# Table of elastic constant C33 and Young's modulus for crystals of three elements

For 11 crystals of three elements, the elastic constant C33 and Young's modulus were calculated with optB88-vdW using SIESTA 5.4.2. The results are given in the table.

| crystal | C33 (GPa) | Young's modulus (GPa) |
|---|---|---|
| CuSnO2 (P4mm) | 14 | 44.37 |
| In2SbP (P3m1) | 91 | 53.55 |
| CdPbP2 (I-42d) | 70 | 59.66 |
| HfSeS (P-3m1) | 39 | 60.50 |
| ZrSeS (P3m1) | 42 | 61.53 |
| CdSnP2 (I-42d) | 77 | 70.42 |
| NaNbSe2 (P6_3/mmc) | 111 | 105.45 |
| SrZnO2 (P4/mmm) | 164 | 146.25 |
| Mg3ZnO4 (R-3m) | 313 | 251.81 |
| ZrHfN2 (P4/mmm) | 548 | 374.05 |
| ZrTiN2 (P4/mmm) | 552 | 402.67 |

Crystals with a higher Young's modulus tend to have a higher elastic constant C33, although not without exception. ZrSeS and In2SbP do not follow this trend. ZrSeS has the higher Young's modulus (61.53 GPa against 53.55 GPa), but its elastic constant C33 is lower (42 GPa against 91 GPa). Averaged over the 3 crystals that contain zirconium, the Young's modulus is 279.42 GPa, while the other crystals give a mean of 99.00 GPa.